### Calculated densities of states near the Fermi level for crystals that contain hydrogen

Using FLEUR and WC, the densities of states near the Fermi level were calculated for 9 crystals that contain hydrogen, as listed in the table below. The structures used here come from an earlier relaxation with PBEsol. The mean atomic mass in the table is not a calculated result. It follows directly from the formula.

| crystal | DOS within 0.2 eV of the Fermi level (states/eV per atom) | mean atomic mass (u) |
|---|---|---|
| AsTe3H (R-3) | 0.47 | 92 |
| Ag2PdH2 (I4/mmm) | 0.18 | 65 |
| CuPbH3 (cubic perovskite) | 0.21 | 55 |
| Cu2PdH2 (I4/mmm) | 0.23 | 47 |
| ZrH2 (I4/mmm) | 0.19 | 31 |
| Na2PdH2 (I4/mmm) | 0.08 | 31 |
| SrCuH3 (cubic perovskite) | 0.05 | 31 |
| VH2 (fluorite) | 0.46 | 18 |
| TiH2 (fluorite) | 0.57 | 17 |

Of all the crystals listed, TiH2 comes out with the highest density of states near the Fermi level (0.57 states/eV per atom), while SrCuH3 has the lowest (0.05 states/eV per atom). The mean atomic mass does not follow the density of states near the Fermi level in any clear way here. On average, the density of states near the Fermi level comes to 0.16 states/eV per atom for the 3 crystals that contain palladium and to 0.33 states/eV per atom for the remaining ones.